For 13 films that contain mercury, the table gives ionisation energy and band gap. The values come from LDA calculations that I run in VASP 6.6.1.

```
crystal             crystal structure   film  ionisation energy (eV)  band gap (eV)
Zn3Hg2Te4Se(010)                 Imm2  6.5 Å                    5.03            0.7
Ag2HgSiTe4(100)                 I-42m  6.2 Å                    5.21            0.9
HgZnTe2(11-20)                    R3m  8.8 Å                    5.22            1.1
Zn2CdHg2Te5(010)                   Cm  6.6 Å                    5.22            1.2
Hg2TeS(11-20)                     R3m  4.3 Å                    5.36            1.2
CdHgTeSe(11-20)                  P3m1  6.6 Å                    5.66            1.2
Be2Cd2HgTe5(11-20)                R3m  8.6 Å                    5.38            1.5
Hg2TeSe(11-20)                   P3m1  4.4 Å                    5.43            1.5
ZnCdHgS3(010)                    Imm2  4.0 Å                    5.81            1.7
ZnHgF4(100)                      Cmmm  7.0 Å                    8.54            1.7
HgCdTe2(11-20)                   P3m1  4.5 Å                    5.51            1.9
MgHgSe2(11-20)                   P3m1  4.3 Å                    6.11            2.1
MgHgS2(11-20)                     R3m  4.1 Å                    6.29            2.5
```

The band gap is largest for MgHgS2(11-20), at 2.5 eV, and smallest for Zn3Hg2Te4Se(010), at 0.7 eV. I see a tendency for the band gap to be larger in crystals whose ionisation energy is higher. CdHgTeSe(11-20) and Be2Cd2HgTe5(11-20) go against this: CdHgTeSe(11-20) has the higher ionisation energy (5.66 eV against 5.38 eV), yet its band gap is smaller, 1.2 eV against 1.5 eV. Averaged over the crystals that contain tellurium, 9 in all, the band gap is 1.2 eV. For the rest it is 2.0 eV.